The table lists the mean nearest-neighbour distance, band gap and lattice parameter c of 12 crystals of space group P4/nmm, calculated with LDA in ABINIT 10.8.3.

| crystal | mean nearest-neighbour distance (Å) | band gap (eV) | c (Å) |
|---|---|---|---|
| HfAu | 2.788 | 0.000 | 6.180 |
| HfCd | 3.001 | 0.000 | 8.692 |
| KCdBi | 3.163 | 0.000 | 8.131 |
| HfAg | 2.818 | 0.000 | 6.389 |
| KCdSb | 3.098 | 0.000 | 8.014 |
| KCdAs | 2.942 | 0.158 | 7.720 |
| KCdP | 2.872 | 0.562 | 7.558 |
| LiBeSb | 2.595 | 0.656 | 6.403 |
| LiBeAs | 2.389 | 0.925 | 6.055 |
| LiBeP | 2.302 | 1.035 | 5.874 |
| PbIF | 2.772 | 1.523 | 8.697 |
| BaIF | 2.926 | 3.663 | 7.695 |

The largest lattice parameter c belongs to PbIF (8.697 Å), the smallest lattice parameter c to LiBeP (5.874 Å). The lattice parameter c and the mean nearest-neighbour distance tend to rise together. Compare PbIF with KCdAs: the lattice parameter c is 8.697 Å and 7.720 Å, so PbIF has the larger lattice parameter c. The mean nearest-neighbour distance of PbIF (2.772 Å) is nevertheless smaller than that of KCdAs (2.942 Å). Another counterexample: the lattice parameter c is larger for LiBeSb (6.403 Å) than for HfAu (6.180 Å), whereas the mean nearest-neighbour distance is smaller for LiBeSb (2.595 Å) than for HfAu (2.788 Å). Mean lattice parameter c: 6.111 Å for the 3 crystals that contain beryllium, 7.675 Å for the rest. Series with one element going down a group: KCdP 7.558 Å, KCdAs 7.720 Å, KCdSb 8.014 Å, KCdBi 8.131 Å. The lattice parameter c rises throughout.